## Point defects in crystals that contain oxygen compared by maximum gap near the Fermi level and maximum atomic spin moment

We calculated the maximum gap near the Fermi level and maximum atomic spin moment of 10 point defects in crystals that contain oxygen with WC, using GPAW, and collect the values below. Structures used here come from earlier relaxations with PBEsol.

```
crystal    crystal structure                                                              defect  max. gap near the Fermi level (eV)  max. spin moment of an atom (μB)
LiAuO2                  C2/c                                                              25% Co                                0.24                             1.556
NaNO2                   Imm2                                          Se-doped, cell of 32 atoms                                0.99                             0.239
AlInO3                   R32                                                             16.7% N                                1.33                             0.262
Li2H2SeO5               P2_1                                                               10% N                                2.52                             0.299
AlGaO3                   R32                                          Hg-doped, cell of 40 atoms                                2.68                             0.181
Si2N2O                Cmc2_1                                           S-doped, cell of 30 atoms                                2.75                             0.247
ScAl2GaO6                 R3                                          Sn-doped, cell of 40 atoms                                2.99                             0.250
MgH2O2                     –                                   Li-doped, sheet, cell of 35 atoms                                3.29                             0.066
AlPO4                    I-4  P vacancy, −1% biaxial strain in the (001) plane, cell of 47 atoms                                3.39                             0.756
SiO2                  P3_221                                                             16.7% N                                4.26                             0.293
```

Of all entries, LiAuO2 with 25% Co has the largest maximum atomic spin moment, 1.556 μB, and Li-doped MgH2O2 the smallest, 0.066 μB. Across the table, the maximum atomic spin moment and the maximum gap near the Fermi level vary without a clear connection.